Calculated maximum zone-centre phonon frequency without LO shift and mean nearest-neighbour distance of crystals of three elements

Using UPET at the PET-OMat-S level, we calculated the maximum zone-centre phonon frequency without LO shift and mean nearest-neighbour distance of 9 crystals of three elements. The table summarizes the results.

```
crystal   structure  max. phonon at Γ, no LO shift (cm⁻¹)  mean nearest-neighbour distance (Å)
CaMgB8       Pmn2_1                                  1091                                1.870
Hf5SiN8         I-4                                   797                                1.931
GeSnO3         Amm2                                   662                                1.986
TiMnSi2        P2_1                                   456                                2.391
NaGdO2     I4_1/amd                                   391                                2.342
Ga3AlAs4      I-42m                                   343                                2.485
NiCuRu2         R3m                                   260                                2.559
CuAuGe2      Pmn2_1                                   208                                2.513
Sn2PbTe3      P-3m1                                   128                                3.220
```

In most cases, the maximum zone-centre phonon frequency without LO shift is lower where the mean nearest-neighbour distance is larger. The trend does not hold for TiMnSi2 and NaGdO2. Although the mean nearest-neighbour distance of TiMnSi2 is larger (2.391 Å versus 2.342 Å), its maximum zone-centre phonon frequency without LO shift, 456 cm⁻¹, is higher than that of NaGdO2, 391 cm⁻¹. The mean nearest-neighbour distance spans from 1.870 Å for CaMgB8 to 3.220 Å for Sn2PbTe3.